Let me start with what is in the table: 18 crystals that contain oxygen and their formation energy, transverse speed of sound and Young's modulus, each value from a SevenNet calculation with SevenNet-l3i5.

\begin{tabular}{lrrr}
\hline
crystal & formation energy (eV/atom) & transverse speed of sound (km/s) & Young's modulus (GPa) \\
\hline
Zn3Al2O6 (R3m) & -2.09 & 3.3 & 143 \\
ScInCu2O4 (P-3m1) & -1.76 & 2.7 & 103 \\
ScTiGa2O6 (R3) & -2.45 & 3.5 & 162 \\
Al4CN2O (I-42m) & -1.35 & 5.3 & 223 \\
LaTaTe2O2 (R-3m) & -1.49 & 1.9 & 80 \\
Ba2YNbO6 (P4/mmm) & -2.93 & 3.5 & 181 \\
Pb2SbAs3O12 (P312) & -1.30 & 2.7 & 124 \\
MgAl4CuO8 (F-43m) & -2.62 & 4.2 & 185 \\
HfSi2SnO8 (P-1) & -2.48 & 4.3 & 300 \\
Ba2AlSbO6 (P4/mmm) & -2.38 & 3.9 & 239 \\
RbKTa2O6 (C2/m) & -2.64 & 2.1 & 70 \\
GaBiO3 (Imma) & -1.46 & 2.5 & 152 \\
Ca2Ir2SO5 (Cm) & -1.44 & 2.6 & 139 \\
SnO2 (Fd-3m) & -1.45 & 3.0 & 119 \\
La2TaNbO8 (C2) & -3.18 & 2.6 & 122 \\
NbAlO4 (Cmmm) & -2.68 & 4.7 & 265 \\
BaPbO3 (cubic perovskite) & -1.68 & 2.8 & 151 \\
Zn3Cu2O5 (R3m) & -1.01 & 1.7 & 45 \\
\hline
\end{tabular}

Nothing in the table has a Young's modulus above that of HfSi2SnO8, 300 GPa, or below that of Zn3Cu2O5, 45 GPa. Broadly, crystals with a higher transverse speed of sound also have a higher Young's modulus, though not every pair follows this.

Take SnO2 and GaBiO3, though. The transverse speed of sound of SnO2 is higher, 3.0 km/s to 2.5 km/s, but its Young's modulus, at 119 GPa, is lower than the 152 GPa of GaBiO3. Here's one grouping: 3 crystals that contain tantalum, with a mean Young's modulus of 91 GPa, and the others, with a mean of 169 GPa. Calculations like these do not tell us whether every one of these crystals can actually be made, and some exist only on paper.